For a first look at films with (010) faces, the table shows the work function and density of states near the Fermi level of 7 of them, as calculated with AM05 in SIESTA. The crystal structures themselves come from an earlier relaxation with PBE, a separate method.

```
crystal         crystal structure                    film  work function (eV)  DOS within 0.2 eV of the Fermi level (states/eV per atom)
WMoSi4(010)                  Cmmm                   3.9 Å               4.390                                                        1.1
CoNiSiGe(010)              Pmn2_1                   5.3 Å               4.522                                                        1.1
AlNiCu(010)                    Cm                   4.1 Å               4.002                                                        0.8
TiSi(010)                       –  7 Å, Si at the surface               3.687                                                        0.7
TiSi2(010)                   Fddd                   8.3 Å               4.315                                                        0.5
NiPdSi2(010)               Pmc2_1                  17.8 Å               4.212                                                        0.4
Hf2TaNbC4(010)               C2/m                   8.1 Å               3.398                                                        0.3
```

Crystals with a larger work function mostly have a higher density of states near the Fermi level as well. TiSi2(010) and AlNiCu(010) go against this. With 4.315 eV, TiSi2(010) has the larger work function (for AlNiCu(010) it is 4.002 eV), but the density of states near the Fermi level of TiSi2(010), 0.5 states/eV per atom, is lower than that of AlNiCu(010), 0.8 states/eV per atom.